Results for crystals of two elements: maximum zone-centre phonon frequency without LO shift and minimum optical phonon frequency

We calculated the maximum zone-centre phonon frequency without LO shift and minimum optical phonon frequency of 17 crystals of two elements with PET-MAD-S 1.6, using UPET, and collect the results here. Only the mean atomic mass is not a calculated result. It is obtained from the chemical formula.

```
crystal     structure  max. phonon at Γ, no LO shift (cm⁻¹)  mean atomic mass (u)  min. optical phonon at Γ (cm⁻¹)
SiO2           P3_121                                  1113                 20.03                            125.7
LiCl         wurtzite                                   370                 21.20                             68.0
TiO2             Pbcn                                   798                 26.62                            126.7
Sc2O3            Ia-3                                   648                 27.58                            161.0
GaN          wurtzite                                   682                 41.87                            142.1
InF3             R-3c                                   589                 42.95                            118.5
NiCu2        fluorite                                   275                 61.93                            181.2
In2S3            R-3c                                   345                 65.16                             63.4
SiGe5            P3m1                                   389                 65.21                             56.7
LiI          wurtzite                                   310                 66.92                             31.1
Rb2S     antifluorite                                   147                 67.67                             80.1
SiGe9           I-4m2                                   383                 68.18                             59.3
Pt2Si3       P6_3/mmc                                   336                 94.88                             24.1
AgMo             Cmme                                   237                101.91                            -26.4
AuSb2        fluorite                                    96                146.83                             81.1
CdBi2          I4_122                                   119                176.79                             23.1
HfTa2     cubic Laves                                   207                180.13                             95.8
```

The maximum zone-centre phonon frequency without LO shift is highest for SiO2, with 1113 cm⁻¹, and lowest for AuSb2, with 96 cm⁻¹. The mean atomic mass and the maximum zone-centre phonon frequency without LO shift tend to move in opposite directions, so a higher mean atomic mass usually comes with a lower maximum zone-centre phonon frequency without LO shift.

Compare SiGe9 and NiCu2. The mean atomic mass is higher for SiGe9 (68.18 u against 61.93 u), but the maximum zone-centre phonon frequency without LO shift of SiGe9 is higher (383 cm⁻¹ against 275 cm⁻¹), contrary to the trend. The mean maximum zone-centre phonon frequency without LO shift is 853 cm⁻¹ for the 3 crystals that contain oxygen and 320 cm⁻¹ for all others. Negative values in the frequency table below are how imaginary phonon frequencies are listed. Where one appears, the structure is not stable as given.